**Calculated bulk modulus and elastic constant C44 of crystals that contain tantalum**

Each of the 8 crystals that contain tantalum in the table was calculated with EAM in LAMMPS, and the columns give the resulting bulk modulus and elastic constant C44.

| crystal | bulk modulus (GPa) | C44 (GPa) |
|---|---|---|
| TaCu2 (P6/mmm) | 137.6 | 36 |
| TiTaMo (P3m1) | 170.1 | 55 |
| TiTaFe2 (Heusler) | 166.5 | 93 |
| TaMo2 (CdI2 type) | 245.2 | 99 |
| Ta2Pt (I4/mcm) | 195.1 | 67 |
| Ta2Mo5 (I4/mmm) | 242.2 | 105 |
| Ti2TaW3 (P3m1) | 184.4 | 69 |
| TaFe2 (cubic Laves) | 224.2 | 99 |

Of all entries, Ta2Mo5 has the highest elastic constant C44, 105 GPa, and TaCu2 the lowest, 36 GPa. Crystals with a higher elastic constant C44 mostly have a higher bulk modulus as well, though not without exception. Against this tendency, TiTaFe2 combines a higher elastic constant C44 than Ta2Pt (93 GPa against 67 GPa) with a bulk modulus that is lower (166.5 GPa against 195.1 GPa).